This entry holds the maximum atomic spin moment and density of states near the Fermi level of 7 films with (100) faces, as calculated with PBEsol in VASP.

| crystal | crystal structure | film | max. spin moment of an atom (μB) | DOS within 0.2 eV of the Fermi level (states/eV per atom) |
|---|---|---|---|---|
| CoRuSi2(100) | P2_1 | 9.1 Å | 0.0 | 0.5 |
| CaCo2P2(100) | I4/mmm | 7.6 Å | 0.0 | 0.5 |
| LaMnSi(100) | P4/nmm | 4.0 Å | 2.0 | 0.7 |
| Al4Co3Ni2Ru3(100) | P2/m | 12.1 Å | 1.0 | 1.0 |
| Co3Cu(100) | I4/mmm | 3.5 Å | 1.8 | 1.2 |
| Co2Sb(100) | P4/nmm | 5.6 Å | 1.4 | 1.3 |
| FeNi4(100) | C2/m | 7.1 Å | 2.7 | 1.4 |

Crystals with a larger maximum atomic spin moment tend to have a higher density of states near the Fermi level as well, though not in every case. LaMnSi(100) and Co2Sb(100) go against this tendency. LaMnSi(100) has the larger maximum atomic spin moment (2.0 μB against 1.4 μB), yet its density of states near the Fermi level is lower (0.7 states/eV per atom against 1.3 states/eV per atom).